The table that follows gathers 6 point defects in crystals that contain antimony together with their defect formation energy and maximum gap near the Fermi level. The values are not measured but calculated, with PBE as implemented in GPAW 26.7.0.

| crystal | crystal structure | defect | defect formation energy (eV) | max. gap near the Fermi level (eV) |
|---|---|---|---|---|
| Al2SbP | P-4m2 | Sb vacancy, cell of 31 atoms | 2.397 | 0.5 |
| Al2SbAs | R3m | Sb-on-Al antisite (next to 3 As and 1 Sb), cell of 28 atoms | 1.663 | 0.7 |
| Sb2Te3 | – | Sb vacancy, sheet, cell of 34 atoms | 1.423 | 0.7 |
| BiSbTe3 | – | Bi-on-Sb antisite, sheet, cell of 20 atoms | -0.268 | 0.8 |
| Al4Sb3As | P-43m | As-on-Sb antisite, cell of 32 atoms | -0.503 | 0.8 |
| Al3SbAs2 | P3m1 | As-on-Sb antisite (site 2 of 2), cell of 36 atoms | -0.790 | 0.5 |

Of the crystals in the table, the Sb vacancy in Al2SbP has the highest defect formation energy, 2.397 eV, and the As-on-Sb antisite in Al3SbAs2 the lowest, -0.790 eV. I can see no clear relation between defect formation energy and maximum gap near the Fermi level in this table.

The defect energies here assume that any atom added or removed is exchanged with its pure element. The defects themselves are neutral.